### Summary of electron affinity and band gap for films with (110) faces that contain sulfur

This memo covers 15 films with (110) faces that contain sulfur. Their electron affinity and band gap were calculated with CP2K using PBE, and the results are tabulated below. All structures were first relaxed at the PBEsol level.

| crystal | crystal structure | film | electron affinity (eV) | band gap (eV) |
|---|---|---|---|---|
| KInS2(110) | I-42d | 5.1 Å | 2.359 | 2.8 |
| ZnS(110) | zinc blende | 9.5 Å | 3.550 | 2.5 |
| SiS2(110) | I-42d | 11.7 Å | 4.284 | 2.4 |
| CuBS2(110) | I-42d | 7.0 Å | 3.907 | 1.4 |
| HgS(110) | zinc blende | 4.2 Å | 4.253 | 1.3 |
| HfSnS4(110) | Imma | 10.3 Å | 5.083 | 1.1 |
| Pb5TeS4(110) | I4/m | 13.4 Å | 3.456 | 0.8 |
| SnSeS(110) | – | 8 Å, S at the surface | 5.226 | 0.7 |
| Sn3Se3S2O(110) | – | 8 Å, O at the surface | 5.303 | 0.6 |
| Sn3TeSe3S2(110) | – | 8 Å, Te at the surface | 5.062 | 0.4 |
| Pb4TeSe2S(110) | P4mm | 15.4 Å | 3.962 | 0.4 |
| CsRbPt3S4(110) | Fmm2 | 5.5 Å | 3.067 | 0.3 |
| Cs2Pt3Se2S2(110) | Fmm2 | 5.6 Å | 3.061 | 0.3 |
| PdPtS2(110) | Pmm2 | 12.1 Å | 5.080 | 0.2 |
| ReMoTe2S2(110) | Imm2 | 10.0 Å | 4.508 | 0.2 |

The electron affinity hardly differs between SiS2(110) and HgS(110) (4.284 eV, 4.253 eV), whereas the band gap does (2.4 eV, 1.3 eV). The electron affinity and the band gap do not appear to be related in any consistent way here. Averaged over the 3 crystals that contain platinum, the band gap is 0.3 eV. For the others the mean is 1.2 eV.